For 15 point defects in crystals that contain oxygen we calculated the substitution energy, change in volume per atom and distance to the site's neighbours with SevenNet-l3i5 in SevenNet, and the results are gathered in the table below.

| crystal | crystal structure | defect | substitution energy (eV) | change in volume (%) | mean distance to neighbours (Å) |
|---|---|---|---|---|---|
| TaNbO5 | P2/m | P-doped, cell of 28 atoms | 6.102 | 3.219 | 2.244 |
| MgO | rock salt | N-doped, cell of 32 atoms | 5.506 | 0.887 | 2.132 |
| HfO2 | Pbca | F-doped, cell of 48 atoms | 0.263 | 0.671 | 2.328 |
| Ta2O5 | Cmmm | Y-doped, cell of 28 atoms | 2.879 | 3.222 | 2.244 |
| LuYO3 | P3m1 | Ca-doped, cell of 30 atoms | 3.571 | 1.250 | 2.297 |
| La5Sn3O | I4/mcm | Cl-doped, cell of 36 atoms | 2.846 | 0.950 | 2.735 |
| LaAlO3 | R-3c | Zr-doped, cell of 40 atoms | 2.947 | -1.268 | 2.634 |
| MgTi2O5 | Cmcm | Se-doped, cell of 48 atoms | 5.655 | 2.751 | 2.501 |
| NbO | Pm-3m | F-doped, cell of 24 atoms | 1.200 | 0.599 | 2.194 |
| SrTiO3 | I4/mcm | Re-doped, cell of 40 atoms | 9.723 | -0.515 | 2.682 |
| Cu2O | Pn-3m | N-doped, cell of 24 atoms | 2.751 | 0.120 | 1.807 |
| GeO2 | P3_121 | H-doped, cell of 27 atoms | 3.658 | 2.228 | 1.749 |
| InGaZnO4 | R3m | N-doped, cell of 28 atoms | 4.337 | 0.320 | 1.999 |
| HfTiO4 | Pmc2_1 | Sc-doped, cell of 24 atoms | 0.763 | 3.744 | 2.057 |
| TaNO | C2/m | Ge-doped, cell of 36 atoms | 4.404 | -1.245 | 1.995 |

Looking at the distance to the site's neighbours, the values span from 1.749 Å for H-doped GeO2 to 2.735 Å for Cl-doped La5Sn3O. Knowing the distance to the site's neighbours of a crystal here does not tell you much about its substitution energy, since the two are not related in any obvious way. We consider only neutral defects, with energies taken for atoms exchanged with the pure elements.